Density of states near the Fermi level and volume per atom for a set of crystals that contain silver

This table gives the density of states near the Fermi level and volume per atom of 12 crystals that contain silver, as obtained from vdW-DF-cx calculations carried out in SIESTA 5.4.2.

| crystal | structure | DOS within 0.2 eV of the Fermi level (states/eV per atom) | volume per atom (Å³) |
|---|---|---|---|
| Ag3SCl2 | Immm | 0.434 | 19.68 |
| Ag5Sn | R32 | 0.271 | 18.14 |
| AgAuPdSn | Pm | 0.390 | 17.85 |
| InCuAgPt | Pmmm | 0.374 | 15.99 |
| AgPt | P4/nmm | 0.867 | 15.94 |
| LiAg | R-3m | 0.322 | 15.87 |
| Zn2AgAu | Heusler | 0.230 | 15.35 |
| Li2AgAu | Heusler | 0.261 | 15.03 |
| Ni5AgSn2 | Amm2 | 0.660 | 13.51 |
| Cu2Ag | P-3m1 | 0.280 | 13.40 |
| NiCu4Ag2 | I4mm | 0.344 | 12.91 |
| Co2Ag | CdI2 type | 0.697 | 12.82 |

Of all entries, AgPt shows the highest density of states near the Fermi level, at 0.867 states/eV per atom, while Zn2AgAu shows the lowest density of states near the Fermi level, at 0.230 states/eV per atom. The volume per atom does not follow the density of states near the Fermi level in any obvious way here. Averaged over the 3 crystals that contain gold, the density of states near the Fermi level is 0.294 states/eV per atom. For the others, the mean is 0.472 states/eV per atom.